# Density, formation energy and volume per atom of crystals of three elements

For 10 crystals of three elements, density, formation energy and volume per atom were calculated with PET-OMat-S using UPET 0.3.1. The results are tabulated below.

| crystal | density (g/cm³) | formation energy (eV/atom) | volume per atom (Å³) |
|---|---|---|---|
| Mg14GaMo (Amm2) | 2.5 | 0.080 | 21.0 |
| FeCo2Ni (C2/m) | 8.7 | 0.003 | 11.1 |
| GaAuTe2 (R-3m) | 8.6 | -0.132 | 25.1 |
| NbVSi2 (Cmmm) | 5.7 | -0.273 | 14.6 |
| AlAgS2 (P6_3/mmc) | 4.1 | -0.730 | 20.1 |
| Zr3Hf5Si8 (C2) | 8.3 | -0.862 | 17.4 |
| Ti2CuS4 (spinel) | 3.8 | -1.163 | 17.9 |
| K3SbBr6 (Fm-3m) | 2.9 | -1.375 | 41.8 |
| La3YN4 (Pm-3m) | 6.6 | -1.422 | 17.8 |
| Hf7CN6 (R-3m) | 13.5 | -1.710 | 11.8 |

- K3SbBr6 has the largest volume per atom in the table, 41.8 Å³. The smallest volume per atom, 11.1 Å³, belongs to FeCo2Ni.
- Where the density is higher, the volume per atom is mostly smaller.
- Against this tendency, GaAuTe2 has a higher density than NbVSi2 (8.6 g/cm³ against 5.7 g/cm³) and still a larger volume per atom (25.1 Å³ against 14.6 Å³).
- The heavier atoms of GaAuTe2, 130 u on average against 50 u for NbVSi2, explain why it is denser than NbVSi2 although its volume per atom is larger.
- FeCo2Ni and GaAuTe2 have nearly the same density (8.7 g/cm³ and 8.6 g/cm³) but clearly different volume per atom (11.1 Å³ and 25.1 Å³).